This table gives the maximum shift of a host atom and gap between filled and empty levels of 8 point defects in crystals that contain oxygen, as obtained from PBEsol calculations carried out in VASP 6.6.1.

| crystal | crystal structure | defect | max. shift of a host atom (Å) | gap between filled and empty levels (eV) |
|---|---|---|---|---|
| Li6BrClO2 | P4/mmm | Cl-on-Br antisite, cell of 40 atoms | 0.03 | 4.48 |
| Ta3NbO10 | P1 | O vacancy (site 1 of 10), cell of 27 atoms | 0.19 | 0.61 |
| Y2TaNbO8 | P2 | Ta-on-Y antisite (site 2 of 2), cell of 24 atoms | 0.21 | 0.00 |
| NaLiTaNbO6 | C2 | O vacancy (site 1 of 3), cell of 29 atoms | 0.22 | 1.11 |
| ZnBe3O4 | I-42m | Zn-on-Be antisite (site 2 of 2), +0.5% biaxial strain in the (001) plane, cell of 32 atoms | 0.22 | 3.96 |
| Mg2Zn3O5 | Imm2 | Zn vacancy (site 1 of 2), cell of 29 atoms | 0.24 | 0.00 |
| Cs2NiO2 | I4/mmm | Cs vacancy, cell of 24 atoms | 0.28 | 0.00 |
| GaPbBO4 | Pnma | B vacancy, cell of 27 atoms | 0.45 | 0.00 |

Of all entries, the B vacancy in GaPbBO4 shows the largest maximum shift of a host atom, at 0.45 Å, while the Cl-on-Br antisite in Li6BrClO2 shows the smallest maximum shift of a host atom, at 0.03 Å. In most cases, a larger maximum shift of a host atom goes together with a smaller gap between filled and empty levels. A comparison of the Zn-on-Be antisite in ZnBe3O4 with the O vacancy in Ta3NbO10 runs against this tendency: the Zn-on-Be antisite in ZnBe3O4 has a larger maximum shift of a host atom (0.22 Å against 0.19 Å), and yet its gap between filled and empty levels, 3.96 eV, is larger than the 0.61 eV of the O vacancy in Ta3NbO10.